## Films with (010) faces that contain nickel: density of states near the Fermi level and maximum atomic spin moment

The table below lists the density of states near the Fermi level and maximum atomic spin moment of 10 films with (010) faces that contain nickel, calculated with PBE in the unnamed plane-wave code.

```
crystal	crystal structure	film	DOS within 0.2 eV of the Fermi level (states/eV per atom)	max. spin moment of an atom (μB)
CoNi2Pd(010)	C2/m	5.2 Å	1.452	2.04
Ni2AgAu(010)	C2/m	5.5 Å	1.358	0.68
Ti3Ni2Mo5(010)	–	12 Å, Ni at the surface	1.289	0.25
Fe3Ni2(010)	Fmmm	5.7 Å	1.154	2.87
Fe3CoNiPt(010)	Amm2	5.6 Å	1.111	3.04
Fe3CoNiPd(010)	Amm2	3.7 Å	1.050	2.98
Fe2NiPt(010)	C2/m	6.7 Å	1.008	3.03
FeNi(010)	Cmmm	16.1 Å	0.811	2.93
TiNi4Si2Ge(010)	–	12 Å, Ti at the surface	0.658	0.16
VNi2Pd2Si2Ge(010)	–	12 Å, V at the surface	0.603	2.13
```

In this set of crystals, the density of states near the Fermi level does not follow the maximum atomic spin moment in any clear way. Among these crystals, the largest maximum atomic spin moment belongs to Fe3CoNiPt(010), at 3.04 μB, and the smallest to TiNi4Si2Ge(010), at 0.16 μB. The 5 crystals that contain iron have a mean maximum atomic spin moment of 2.97 μB, while the others average 1.05 μB.